# Crystals of space group P3m1 that contain silicon and their densities of states near the Fermi level

Calculations with PBEsol, run in GPAW 26.7.0, provide the densities of states near the Fermi level of the 8 crystals of space group P3m1 that contain silicon listed below. All calculations start from geometries that had been relaxed with PBE. The mean atomic mass given in the table is derived from the composition rather than from the calculations.

```
crystal	mean atomic mass (u)	DOS within 0.2 eV of the Fermi level (states/eV per atom)
Pt2RuMo3Si3	95.93	0.38
NiPt4Si5	97.94	0.37
ZrSiSnS6	47.82	0.33
SiSnPbC	91.50	0.33
Si3GeC2	30.15	0.25
Si2GeSn	61.88	0.22
Si2C	22.73	0.18
Si3SnC2	37.83	0.10
```

As a rule, those crystals whose density of states near the Fermi level is higher also have a mean atomic mass that is higher. Not every crystal fits. Pt2RuMo3Si3 has a higher density of states near the Fermi level than NiPt4Si5 (0.38 states/eV per atom against 0.37 states/eV per atom), but a lower mean atomic mass (95.93 u against 97.94 u).

Averaged over the 4 crystals that contain carbon, the density of states near the Fermi level is 0.21 states/eV per atom. For the remaining crystals the average is 0.33 states/eV per atom. Among the crystals in the table, Pt2RuMo3Si3 has the highest density of states near the Fermi level, at 0.38 states/eV per atom, while Si3SnC2 has the lowest, at 0.10 states/eV per atom.